The table lists the bulk modulus and lattice parameter c of 7 crystals of the NiAs type, calculated with WC in SIESTA.

```
crystal  bulk modulus (GPa)   c (Å)
InBi                     48  8.0215
SrO                      95  6.1436
HgTe                     73  6.9679
BaO                      80  6.5457
AuSn                     86  5.6030
MgTe                     50  6.8734
GeTe                     56  7.3012
```

When we move to crystals whose bulk modulus is higher, the lattice parameter c mostly becomes smaller. The tendency does not hold for SrO and AuSn. Although SrO has a higher bulk modulus (95 GPa against 86 GPa), its lattice parameter c is larger than that of AuSn (6.1436 Å against 5.6030 Å). Of all entries, SrO has the highest bulk modulus, at 95 GPa, and InBi the lowest bulk modulus, at 48 GPa.